In this section we look at 6 crystals of space group C2/m that contain selenium, whose lattice parameter b and lattice parameter a were calculated with PBE+D4 in CP2K 2026.2 and are given in the table below. Unlike the other columns, the mean atomic mass is not calculated but simply read off from the formula.

```
crystal	mean atomic mass (u)	b (Å)	a (Å)
As2Te2Se	97	3.9555	14.53
BiSbTe2Se	133	4.2596	19.91
Sb2Se3	96	3.9965	14.64
Bi2TeSe2	141	4.2390	19.69
As2Se3	77	3.7589	13.27
Bi4Te2Se3S	136	4.2187	19.58
```

Of the crystals in the table, BiSbTe2Se has the largest lattice parameter a, 19.91 Å, and As2Se3 the smallest, 13.27 Å. Here the lattice parameter a and the lattice parameter b put the crystals in the same order throughout, with no exception. Among the crystals, 3 contain bismuth. Their lattice parameter a averages 19.73 Å, and that of the others averages 14.15 Å.